This table holds the transverse speed of sound and elastic constant C44 of 13 crystals that contain tantalum, calculated with MACE-MPA-0 in MACE 0.3.16.

| crystal | structure | transverse speed of sound (km/s) | C44 (GPa) |
|---|---|---|---|
| TaWGe4 | P4/mmm | 3.06 | 109.6 |
| NaTaNbAgO6 | R3 | 2.19 | 16.6 |
| Ta5Nb5Si6 | I-4 | 3.66 | 134.9 |
| TaMoC2 | P-3m1 | 3.95 | 174.8 |
| Ta2Ag | CdI2 type | 1.58 | 30.1 |
| K2TaNbO6 | Fm-3m | 4.37 | 88.7 |
| TaMoC2 | P4/mmm | 4.01 | 147.8 |
| Ta2VWC2 | P3m1 | 3.07 | 101.0 |
| ZrTaSi2 | R-3m | 3.18 | 134.9 |
| Ta5Cr5N12 | P321 | 2.59 | 34.0 |
| TaAlRu2 | P4/mmm | 3.39 | 120.8 |
| LiTaO2 | P6_3/mmc | 3.24 | 72.3 |
| NaTiTa2O6 | Fm-3m | 3.02 | 32.0 |

As a rule in this table, a higher elastic constant C44 goes together with a higher transverse speed of sound. ZrTaSi2 and K2TaNbO6 go against this. ZrTaSi2 has the higher elastic constant C44 of the two, 134.9 GPa compared with 88.7 GPa, but its transverse speed of sound, 3.18 km/s, is lower than the 4.37 km/s of K2TaNbO6. Likewise, TaWGe4 does not follow the trend when set against LiTaO2: with 109.6 GPa its elastic constant C44 is higher than the 72.3 GPa of LiTaO2, and still its transverse speed of sound is lower (3.06 km/s vs. 3.24 km/s). Among the entries, 3 crystals contain carbon. Their mean elastic constant C44 is 141.2 GPa, while the others average 77.4 GPa.